**Table of mean nearest-neighbour distance and surface energy for films with (11-20) faces that contain platinum**

Calculated mean nearest-neighbour distance and surface energy are given here for 14 films with (11-20) faces that contain platinum. The method is PET-OMat-S, and the program is UPET.

| crystal | crystal structure | film | mean nearest-neighbour distance (Å) | surface energy (J/m²) |
|---|---|---|---|---|
| Rb2PtC2(11-20) | P-3m1 | 11.0 Å | 2.12 | 0.3 |
| CrPtTe2(11-20) | P-3m1 | 6.2 Å | 2.68 | 0.4 |
| Na2PtC2(11-20) | P-3m1 | 9.1 Å | 1.92 | 0.4 |
| SrZnGaPt(11-20) | R3m | 10.9 Å | 2.70 | 0.7 |
| PdPtSi4(11-20) | R-3m | 4.4 Å | 2.48 | 0.9 |
| Sc4GaPt3(11-20) | R-3m | 4.6 Å | 2.67 | 1.1 |
| CoPtO2(11-20) | R-3m | 8.4 Å | 1.93 | 1.4 |
| AgPt(11-20) | WC type | 8.4 Å | 2.72 | 1.4 |
| Ti2Pt2SiGe(11-20) | R3m | 8.3 Å | 2.50 | 1.9 |
| Ni4PdPt2(11-20) | R3m | 5.3 Å | 2.47 | 2.0 |
| FePt(11-20) | R-3m | 6.7 Å | 2.64 | 2.1 |
| CoPt(11-20) | R-3m | 5.4 Å | 2.54 | 2.2 |
| CoNiPt(11-20) | P3m1 | 5.2 Å | 2.44 | 2.3 |
| NiPtRu2(11-20) | P3m1 | 4.0 Å | 2.47 | 2.5 |

The mean nearest-neighbour distance is largest for AgPt(11-20) (2.72 Å). It is smallest for Na2PtC2(11-20) (1.92 Å). Sorting the table by the surface energy does not bring the mean nearest-neighbour distances into any clear order.